The band gap, work function, mean nearest-neighbour distance and surface energy of films with (11-20) faces

Using the unnamed code with r2SCAN, the band gap, work function, mean nearest-neighbour distance and surface energy were calculated for 13 films with (11-20) faces, and the table below gives the values.

```
crystal         crystal structure    film  band gap (eV)  work function (eV)  mean nearest-neighbour distance (Å)  surface energy (J/m²)
AlNi(11-20)                  R-3m   5.5 Å           0.00                 4.3                                2.410                   1.86
TiB2(11-20)                P6/mmm   6.0 Å           0.00                 4.7                                1.920                   4.13
TaN(11-20)                WC type   5.9 Å           0.00                 4.5                                2.107                   3.39
Nb2CN(11-20)                 R-3m   7.9 Å           0.00                 3.6                                2.102                   2.85
ZrHf(11-20)               WC type   4.8 Å           0.00                 3.2                                2.971                   1.86
NiS(11-20)                    R3m  18.8 Å           0.00                 5.5                                2.215                   0.67
NbN(11-20)                WC type  13.3 Å           0.00                 4.1                                2.179                   3.19
ThLuAl6(11-20)              P-6m2  15.7 Å           0.00                 3.8                                2.800                   1.39
NbMoN2(11-20)               P-6m2   7.2 Å           0.00                 4.3                                2.107                   2.37
CsCrS2(11-20)                R-3m   3.7 Å           0.00                 3.1                                2.614                   0.23
Ta2N(11-20)                 P-31m  10.5 Å           0.00                 3.9                                2.115                   3.42
VGe2(11-20)                P6_222   8.7 Å           0.00                 4.3                                2.527                   1.30
Hf3N2(11-20)                 R-3m   9.6 Å           0.00                 3.2                                2.168                   2.65
```

A tendency can be seen for the mean nearest-neighbour distance to be smaller in crystals whose surface energy is higher. ZrHf(11-20) and NiS(11-20) run against this tendency: the surface energy of ZrHf(11-20) is higher (1.86 J/m² against 0.67 J/m²), yet its mean nearest-neighbour distance is larger (2.971 Å against 2.215 Å).

Another counterexample is provided by NbN(11-20) and NbMoN2(11-20). With 3.19 J/m², NbN(11-20) has a higher surface energy than NbMoN2(11-20), which has 2.37 J/m², but the mean nearest-neighbour distance of NbN(11-20), 2.179 Å, is larger than that of NbMoN2(11-20), 2.107 Å. At one end of the range lies TiB2(11-20), with a surface energy of 4.13 J/m². At the other lies CsCrS2(11-20), with 0.23 J/m².